### Calculated density of states near the Fermi level and work function of films with (010) faces that contain silicon

The table below covers 9 films with (010) faces that contain silicon. For each one it gives the density of states near the Fermi level and work function as I computed them with optB86b-vdW in VASP 6.6.1. The structures were relaxed beforehand with PBEsol, not with the method used for these values.

| crystal | crystal structure | film | DOS within 0.2 eV of the Fermi level (states/eV per atom) | work function (eV) |
|---|---|---|---|---|
| W3Si5Ge(010) | Fmm2 | 20.5 Å | 0.373 | 4.5 |
| WMoSi4(010) | Cmmm | 11.7 Å | 0.386 | 4.6 |
| Zr2SiC(010) | Pmc2_1 | 15.1 Å | 0.403 | 4.1 |
| PdPtSi2(010) | Pmc2_1 | 18.0 Å | 0.423 | 4.9 |
| TaWSi4(010) | Cmmm | 12.0 Å | 0.427 | 4.5 |
| NiSi2P3(010) | Imm2 | 11.1 Å | 0.434 | 5.7 |
| ZrPtSi2(010) | Pmn2_1 | 11.5 Å | 0.473 | 3.9 |
| Ni2SiGe(010) | Pmc2_1 | 5.6 Å | 0.613 | 4.6 |
| CoNiSiGe(010) | Pmn2_1 | 5.3 Å | 0.987 | 4.8 |

- NiSi2P3(010) has the largest work function in the table at 5.7 eV, and ZrPtSi2(010) has the smallest work function at 3.9 eV.
- The density of states near the Fermi level tells you little about the work function in this table. I don't see a consistent pattern.
- The density of states near the Fermi level of TaWSi4(010) (0.427 states/eV per atom) is very close to that of NiSi2P3(010) (0.434 states/eV per atom). Their work function is not: I get 4.5 eV and 5.7 eV.
- Averaged over the 3 crystals that contain nickel, the work function is 5.0 eV. For the rest it is 4.4 eV.